We ran r2SCAN+D4 calculations in the unnamed code for 7 crystals of space group R-3 that contain oxygen. The table shows the resulting band gap, lattice parameter a and density. Unlike the other columns, the mean atomic mass follows directly from the formula.

| crystal | mean atomic mass (u) | band gap (eV) | a (Å) | density (g/cm³) |
|---|---|---|---|---|
| Ga2O3 | 37.5 | 3.6 | 5.0121 | 6.2 |
| AlBiO3 | 56.8 | 3.4 | 4.9732 | 6.6 |
| LuGaO3 | 58.5 | 4.5 | 5.2778 | 8.5 |
| LiBiO3 | 52.8 | 1.8 | 5.4420 | 7.1 |
| AlGaO3 | 28.9 | 5.1 | 4.8567 | 5.3 |
| La2AlInO6 | 51.6 | 5.0 | 5.6352 | 6.9 |
| AgBiO3 | 73.0 | 0.0 | 5.6762 | 8.4 |

A higher density tends to go with a larger lattice parameter a. LuGaO3 and La2AlInO6 break the trend. With 8.5 g/cm³, the density of LuGaO3 is higher than the 6.9 g/cm³ of La2AlInO6. The lattice parameter a of LuGaO3 is smaller, though: 5.2778 Å against 5.6352 Å. Of the crystals, 3 contain gallium. Their mean lattice parameter a is 5.0489 Å, against 5.4317 Å for the others. Across the table, the lattice parameter a ranges from 4.8567 Å for AlGaO3 to 5.6762 Å for AgBiO3.